For 15 point defects in crystals that contain germanium, the defect formation energy and density of states near the Fermi level were calculated with PBEsol using Quantum ESPRESSO 7.5, and the table gives the results.

```
crystal,crystal structure,defect,defect formation energy (eV),DOS within 0.4 eV of the Fermi level (states/eV per atom)
Si2Ge5C,P3m1,"C vacancy, cell of 31 atoms",-1.175,0.152
Si5GeSnC5,P3m1,"Ge-on-C antisite (site 2 of 5), cell of 36 atoms",1.710,0.155
Si4Ge5Sn,R3m,"Ge vacancy (site 3 of 5), cell of 29 atoms",1.322,0.208
Pt2Ge,P-62m,"Pt vacancy (11-fold site), cell of 26 atoms",0.368,0.224
Si2Ge5Sn,P3m1,"Sn vacancy, cell of 31 atoms",1.458,0.237
Si3GeSn2C4,R3m,"C vacancy (site 2 of 4), cell of 29 atoms",1.007,0.239
ScAuGe,P6_3mc,"Sc vacancy, cell of 35 atoms",2.643,0.256
W2MoSi5Ge,I4mm,"Mo-on-Si antisite (site 3 of 5), cell of 36 atoms",3.520,0.282
SiGe2C,Pmn2_1,"C vacancy, cell of 31 atoms",1.489,0.293
W2Mo2Si7Ge,Pm,"Ge-on-Mo antisite (site 2 of 2), cell of 24 atoms",5.541,0.302
ZnCu6Ge,P-6m2,"Cu vacancy (site 1 of 2), cell of 23 atoms",0.733,0.312
NiPdGe2,Pmn2_1,"Ni vacancy, cell of 31 atoms",1.310,0.316
Ti4Si7Ge,C2,"Ge-on-Si antisite (site 4 of 5), cell of 24 atoms",0.344,0.367
LiPd2Ge,Heusler,"Pd vacancy, cell of 31 atoms",0.857,0.389
Ti5Ge3,P6_3/mcm,"Ge vacancy, cell of 31 atoms",4.184,0.865
```

The density of states near the Fermi level ranges from 0.152 states/eV per atom for the C vacancy in Si2Ge5C to 0.865 states/eV per atom for the Ge vacancy in Ti5Ge3. The defect formation energy and the density of states near the Fermi level vary here without an evident connection. The defects carry no charge, and the energies assume exchange of atoms with the pure elements.